Calculations with PBE+D3(BJ) in GPAW gave the minimum optical phonon frequency and density of 16 crystals that contain iodine, which are listed here.

```
crystal    structure  min. optical phonon at Γ (cm⁻¹)  density (g/cm³)
NiICl            R3m                            110.7              5.1
ScNbP2I2          Pm                             76.1              4.7
AgIO4          I-42m                             67.7              5.1
BeI2            Ibam                             44.2              4.4
Zn2AsI           R3m                             38.5              5.1
ZnCdAsI          R3m                             36.0              5.2
MgZnAsI         P3m1                             29.1              4.3
SnPbI6            R3                             28.9              5.5
Cd2AsI           R3m                             28.2              5.4
Cd2AsI          P3m1                             26.6              5.4
HfI4            P2/c                             25.9              5.7
ZnHgPI          P3m1                             21.9              6.4
ZnHgAsI         P3m1                             17.4              6.6
MgHgI4         P-4m2                             15.6              5.1
CdHgI2Br2      P-4m2                             13.2              5.5
ZnHgSbI         P3m1                             12.5              6.4
```

In most cases, a higher density goes with a lower minimum optical phonon frequency. SnPbI6 and MgHgI4 run against this tendency: SnPbI6 has the higher density (5.5 g/cm³ against 5.1 g/cm³), yet its minimum optical phonon frequency is higher (28.9 cm⁻¹ against 15.6 cm⁻¹). Moving down the group in the series ZnHgPI 21.9 cm⁻¹, ZnHgAsI 17.4 cm⁻¹, ZnHgSbI 12.5 cm⁻¹, the minimum optical phonon frequency drops at each step. At 110.7 cm⁻¹, the minimum optical phonon frequency of NiICl is the highest in the set. That of ZnHgSbI, 12.5 cm⁻¹, is the lowest. For the 5 crystals that contain mercury, the mean minimum optical phonon frequency is 16.1 cm⁻¹. For the remaining crystals it is 46.5 cm⁻¹.